# Calculated net spin moment per atom and formation energy for crystals that contain cadmium

The table below lists the net spin moment per atom and formation energy of 14 crystals that contain cadmium, all calculated with PBE+U in VASP. These calculations say nothing about whether every crystal here can be synthesised. Some of them are known only from calculations.

| crystal | structure | net moment per atom (μB) | formation energy (eV/atom) |
|---|---|---|---|
| Cs4CdNi3F12 | R-3m | 0.300 | -2.66 |
| Cr7CdO12 | Im-3 | 1.000 | -2.04 |
| CsCdNiF6 | Imma | 0.000 | -2.42 |
| CdNi5O8 | P1 | 0.143 | -1.05 |
| Cd2CoReO6 | P2_1/c | 0.200 | -1.59 |
| NaCrCdF6 | P-31c | 0.333 | -2.88 |
| Cd2CoBiO6 | Cmc2_1 | 0.397 | -1.31 |
| Eu2CdSi3 | Fddd | 2.396 | -0.41 |
| Ca2Mn2CdO7 | Cmcm | 0.500 | -2.27 |
| CdCo3O4 | R-3c | 0.000 | -1.02 |
| Ti2MnCdO6 | Pmc2_1 | 0.000 | -2.77 |
| MgCdNiF6 | P-31c | 0.222 | -2.89 |
| Sr3V4CdO12 | P4/mmm | 0.000 | -2.65 |
| V2CdCoO7 | Ima2 | 0.000 | -1.95 |

In this table the net spin moment per atom and the formation energy are not related in any clear way.